**Table of volume per atom and band gap: crystals of space group I-42m that contain sulfur**

PBEsol calculations in SIESTA gave the volume per atom and band gap listed here for 10 crystals of space group I-42m that contain sulfur. The mean atomic mass follows directly from the formula.

| crystal | volume per atom (Å³) | mean atomic mass (u) | band gap (eV) |
|---|---|---|---|
| Al4CSN2 | 12.780 | 22.5 | 0.7 |
| Li3PS4 | 19.399 | 22.5 | 2.8 |
| CoCu2SiS4 | 16.981 | 42.8 | 0.0 |
| Zn2AlCuS4 | 18.987 | 43.7 | 1.9 |
| AlGaCu2S4 | 18.381 | 44.0 | 1.0 |
| Zn2GaCuS4 | 19.118 | 49.0 | 1.5 |
| GaInAg2S4 | 22.756 | 66.1 | 0.4 |
| SrCaPb2S6 | 27.068 | 73.4 | 0.0 |
| Hf3SnS8 | 20.041 | 75.9 | 0.8 |
| CdAu2SiS4 | 21.625 | 82.8 | 0.3 |

The volume per atom ranges from 12.780 Å³ for Al4CSN2 to 27.068 Å³ for SrCaPb2S6. The mean atomic mass mostly rises with the volume per atom: a larger volume per atom tends to come with a higher mean atomic mass. The trend fails for Li3PS4 against AlGaCu2S4. With the larger volume per atom (19.399 Å³ against 18.381 Å³), Li3PS4 has the lower mean atomic mass (22.5 u against 44.0 u). A further exception concerns GaInAg2S4 and Hf3SnS8. Although the volume per atom of GaInAg2S4 is larger (22.756 Å³ against 20.041 Å³), its mean atomic mass is lower (66.1 u against 75.9 u). The 3 crystals that contain aluminium have a mean volume per atom of 16.716 Å³, the others one of 20.998 Å³. With volume per atom 19.399 Å³ for Li3PS4 and 19.118 Å³ for Zn2GaCuS4, the two are close, yet their mean atomic masses differ clearly: 22.5 u against 49.0 u.